**Crystals of space group C2/m: formation energy and net spin moment per atom**

Here we compare 12 crystals of space group C2/m. We calculate their formation energy and net spin moment per atom with PBEsol, using Quantum ESPRESSO 7.5. The mean atomic mass does not come from the calculations. It follows from the formula.

```
crystal       formation energy (eV/atom)  mean atomic mass (u)  net moment per atom (μB)
CuCrO2                             -1.45                    37                     0.000
FeNiO2                             -0.76                    37                     0.000
MnCrB8                             -0.33                    19                     0.051
Ba2MoSnP4O16                       -2.44                    36                     0.083
Ca4RhIrO8                          -2.11                    42                     0.108
LiVPO5                             -2.34                    21                     0.125
Li3Mn3SbO8                         -1.71                    29                     0.200
Ba2LaRuO6                          -2.46                    61                     0.300
Na2MnO3                            -1.76                    25                     0.500
Hf4Cr3N7                           -1.35                    69                     0.513
Li3NbCo2O6                         -1.81                    27                     0.523
Mn2ZnNi4Ge                         -0.21                    60                     1.007
```

For Hf4Cr3N7 and Li3NbCo2O6, the net spin moment per atom is almost equal at 0.513 μB and 0.523 μB, whereas the mean atomic mass comes to 69 u and 27 u. Knowing the net spin moment per atom of a crystal in this table tells us little about its mean atomic mass. On average, the net spin moment per atom is 0.204 μB for the 9 crystals that contain oxygen and 0.524 μB for the others.